## Calculation of minimum optical phonon frequency, elastic constant C33 and transverse speed of sound for crystals that contain tellurium

The minimum optical phonon frequency, elastic constant C33 and transverse speed of sound of 8 crystals that contain tellurium were obtained from PBE calculations performed with the unnamed code and are collected in the table.

| crystal | structure | min. optical phonon at Γ (cm⁻¹) | C33 (GPa) | transverse speed of sound (km/s) |
|---|---|---|---|---|
| ZrSiTe | P4/nmm | 68.5 | 19.51 | 2.4 |
| Eu3Te2S | P-3m1 | 61.0 | 64.57 | 2.0 |
| CdPb2Te2Se | P-3m1 | 37.0 | 62.78 | 1.5 |
| MgZn2HgTe4 | P-4m2 | 26.9 | 53.21 | 1.7 |
| NaLiSc2Te4 | P4/mmm | 20.8 | 122.90 | 2.3 |
| CuHgTeS | P-4m2 | 15.6 | 76.46 | 1.3 |
| NaSc2CuTe4 | P4/mmm | -55.1 | 113.57 | 2.2 |
| BaSnTeO2 | P4/mmm | -125.9 | 111.58 | 2.3 |

Of all entries, ZrSiTe has the highest minimum optical phonon frequency and BaSnTeO2 the lowest, with 68.5 cm⁻¹ and -125.9 cm⁻¹ respectively. The minimum optical phonon frequency and the elastic constant C33 are found to change in opposite directions in most cases.

Eu3Te2S goes against this: its minimum optical phonon frequency is higher than that of MgZn2HgTe4 (61.0 cm⁻¹ against 26.9 cm⁻¹), yet its elastic constant C33 is higher (64.57 GPa against 53.21 GPa). For NaLiSc2Te4 relative to BaSnTeO2, too, the tendency is not observed. With 20.8 cm⁻¹ against -125.9 cm⁻¹, the minimum optical phonon frequency of NaLiSc2Te4 is higher, whereas its elastic constant C33 of 122.90 GPa is higher than the value of 111.58 GPa found for BaSnTeO2. For the tabulated phonon frequencies, a negative sign marks an imaginary value. A structure that shows one or more such values is not stable in its present form.